### On the elastic constant C11, volume per atom and density of crystals that contain arsenic

The following table gives calculated values of the elastic constant C11, volume per atom and density for 17 crystals that contain arsenic. All calculations were carried out with PBE+D3(BJ) in CP2K 2026.2.

| crystal | C11 (GPa) | volume per atom (Å³) | density (g/cm³) |
|---|---|---|---|
| Sr3BiAs (Pm-3m) | 82 | 39.677 | 4.577 |
| GaInSbAs (R3m) | 78 | 29.068 | 5.444 |
| In3AsP2 (P3m1) | 106 | 26.739 | 4.982 |
| AlIn2As3 (P3m1) | 104 | 26.649 | 4.999 |
| Al3SbAs2 (I-4m2) | 121 | 24.773 | 3.938 |
| In3As2N (I-4m2) | 114 | 23.898 | 5.887 |
| SnAs (rock salt) | 164 | 23.863 | 6.737 |
| AlAs (wurtzite) | 131 | 22.763 | 3.717 |
| Ga4As3P (P-43m) | 113 | 22.402 | 4.954 |
| Al3As2P (I-4m2) | 145 | 21.989 | 3.295 |
| Al4AsP3 (P-43m) | 126 | 20.886 | 2.741 |
| GaBSbAs (R3m) | 162 | 20.613 | 5.583 |
| InBAs2 (P-4m2) | 131 | 20.394 | 5.607 |
| AgAsS2 (R-3m) | 139 | 18.491 | 5.543 |
| Al3As2N (I-4m2) | 179 | 17.703 | 3.827 |
| LiZnAs (half-Heusler) | 111 | 16.880 | 4.828 |
| LiAsO2 (R-3m) | 217 | 10.577 | 4.469 |

The elastic constant C11 ranged from 78 GPa for GaInSbAs to 217 GPa for LiAsO2. The elastic constant C11 and the volume per atom largely ran against each other: a higher elastic constant C11 usually came with a smaller volume per atom.

One exception was SnAs: its elastic constant C11 was higher than that of LiZnAs (164 GPa against 111 GPa), yet its volume per atom, 23.863 Å³, was larger than the 16.880 Å³ of LiZnAs. Averaged over the 5 crystals that contain indium, the elastic constant C11 came to 107 GPa, against 141 GPa for the remaining crystals.